The following table contains calculated values of the minimum direct gaps for 15 crystals that contain gallium. The calculations were carried out in SIESTA 5.4.2 with PBE. The crystal structures had been relaxed with PBEsol before these calculations. The mean atomic mass in the table is not a result of the calculations but follows from the formula.

```
crystal     structure  minimum direct gap (eV)  mean atomic mass (u)
AlGaO3             R3                      4.0                    29
YAlGa2O6           Cm                      3.0                    35
AlGa3O6            Cm                      2.8                    33
LuGaO3       P6_3/mmc                      2.8                    59
ScZnGaO4          R3m                      2.6                    35
NbGaO4         P2_1/c                      2.3                    38
Ga2O3            C2/m                      2.2                    37
Al2Ga5InN8      P-42m                      2.0                    39
GaInO3       P6_3/mmc                      1.8                    47
GaAlP2           P3m1                      1.7                    40
Sc3GaInN5          Cm                      1.5                    39
GaInN2             Cm                      0.7                    53
Ga4Te3Se3          C2                      0.6                    90
GaInN2           P3m1                      0.4                    53
AlGa2In3N6       P3m1                      0.3                    50
```

A higher mean atomic mass tends to go with a smaller minimum direct gap in this table. An exception is found in LuGaO3 and Sc3GaInN5: LuGaO3 has the higher mean atomic mass of the two (59 u against 39 u), yet its minimum direct gap is larger than that of Sc3GaInN5 (2.8 eV against 1.5 eV). The largest minimum direct gap in the table is found for AlGaO3 (4.0 eV), the smallest for AlGa2In3N6 (0.3 eV). The mean minimum direct gap is 2.7 eV among the 8 crystals that contain oxygen and 1.0 eV among those that do not.